Calculated band gaps of crystals that contain titanium

Calculated values of band gaps for 15 crystals that contain titanium follow. Method: vdW-DF-cx. Program: VASP 6.6.1. Geometries come from a prior relaxation with PBE+D3(BJ). The mean atomic mass is taken from the formula, not from any calculation.

| crystal | structure | band gap (eV) | mean atomic mass (u) |
|---|---|---|---|
| TiTe2 | CdI2 type | 0.00 | 101.0 |
| TiReSe4 | P-6m2 | 0.00 | 91.7 |
| TiSnSe4 | C2/m | 0.00 | 80.4 |
| TiWSeS3 | P3m1 | 0.00 | 67.8 |
| ZrHf2TiS8 | P2/m | 0.29 | 62.7 |
| Ti3ReSe3S5 | P3m1 | 0.00 | 60.6 |
| HfTiN2Cl2 | P2_1/m | 1.08 | 54.2 |
| HfTiCl8 | P2 | 2.35 | 51.0 |
| TiSnS4 | C2/m | 0.00 | 49.1 |
| TiSnS4 | P2/m | 0.00 | 49.1 |
| TiSnS4 | P-3m1 | 0.22 | 49.1 |
| ZrTiSeS5 | Pm | 0.47 | 47.3 |
| ZrTiCl8 | P-1 | 2.46 | 42.3 |
| ZrTiCl8 | P2 | 2.40 | 42.3 |
| TiCl4 | P2/c | 2.33 | 37.9 |

As a rule, the band gap is smaller where the mean atomic mass is higher. The tendency fails for ZrHf2TiS8 compared with TiSnS4 (C2/m): mean atomic mass 62.7 u against 49.1 u, yet band gap 0.29 eV against 0.00 eV, so its band gap is larger despite its higher mean atomic mass. The band gap averages 2.12 eV among the 5 crystals that contain chlorine and 0.10 eV among the others. Some of these crystals exist only on paper, and calculations of this kind do not show whether all of them can be made.